**Table of computed band gaps for crystals that contain phosphorus**

Listed below are 13 crystals that contain phosphorus together with their band gaps. These quantities were computed with rev-vdW-DF2, and the calculations were run in CP2K 2026.2. The crystal structures used in these calculations had previously been relaxed with PBEsol. The mean atomic mass given in the table is not a result of the calculations. It follows directly from the chemical formula.

| crystal | mean atomic mass (u) | band gap (eV) |
|---|---|---|
| Al3Ga3P2N4 (Cm) | 34 | 0.000 |
| Al2GaP3 (Cc) | 36 | 1.633 |
| YP (rock salt) | 60 | 0.000 |
| In5As4P (I-4) | 90 | 0.000 |
| Ga5Sb2AsP2 (Cm) | 73 | 0.255 |
| Nb5P6 (P6_3/mcm) | 59 | 0.000 |
| ScAlP2 (P3m1) | 33 | 1.619 |
| Al4SbAs2P (Cm) | 51 | 0.913 |
| CeIr2P2 (P4/nmm) | 117 | 0.000 |
| GaAlP2 (R3m) | 40 | 1.624 |
| Ga2AsP (R3m) | 61 | 0.866 |
| GaAlP2 (P3m1) | 40 | 1.470 |
| YPO4 (I4_1/amd) | 31 | 5.908 |

As a rule, though with some deviations, the crystals whose band gap is larger are those whose mean atomic mass is lower. A counterexample is provided by Al4SbAs2P and Al3Ga3P2N4. With a band gap of 0.913 eV, Al4SbAs2P exceeds the 0.000 eV of Al3Ga3P2N4 in this respect, yet its mean atomic mass is higher: 51 u, as opposed to 34 u for Al3Ga3P2N4. Another exception concerns Ga5Sb2AsP2, whose band gap of 0.255 eV is larger than the 0.000 eV of Nb5P6, while its mean atomic mass of 73 u is nonetheless higher than the 59 u of Nb5P6.

It should be recognized that such calculations cannot determine whether every crystal listed can actually be prepared. Several are known only from theory.